Using VASP 6.6.1 with PBEsol, I obtained density, density of states near the Fermi level and volume per atom for 15 crystals of four elements. These are listed in the table.

| crystal | density (g/cm³) | DOS within 0.2 eV of the Fermi level (states/eV per atom) | volume per atom (Å³) |
|---|---|---|---|
| ZrNbGe2O6 (P4/mmm) | 5.38 | 0.36 | 13.127 |
| Cd2Co3Ni3C2 (P-4m2) | 9.15 | 0.73 | 10.918 |
| InNiAg2Au (R3m) | 11.81 | 0.43 | 16.491 |
| HfMo2CN2 (P-3m1) | 10.86 | 0.50 | 10.457 |
| CaCoNiBi2 (I-4m2) | 8.74 | 0.89 | 21.867 |
| Al4CoCuPt2 (Cmmm) | 9.71 | 0.41 | 13.267 |
| ZrVWC2 (R3m) | 9.68 | 0.33 | 12.003 |
| NbCr2AlSe6 (R3) | 5.91 | 0.32 | 19.597 |
| Zr3HfC3N (R3m) | 8.40 | 0.16 | 12.414 |
| TiNbAl5Cu (P4/mmm) | 4.59 | 0.73 | 15.336 |
| CoNiOsSi6 (P3m1) | 6.49 | 0.36 | 13.551 |
| SnPbNCl (R3m) | 7.44 | 0.21 | 20.947 |
| ZnAl4Ag2Pd (Amm2) | 6.58 | 0.24 | 15.631 |
| ZrTaZnIr (P4mm) | 13.00 | 0.81 | 16.923 |
| LiFeAgTe2 (C2/m) | 5.63 | 0.92 | 25.123 |

Within this set, the volume per atom does not follow the density in any recognizable manner. The relation used throughout is: density = 1.6605 × (mean atomic mass in u) / (volume per atom in Å³), giving g/cm³.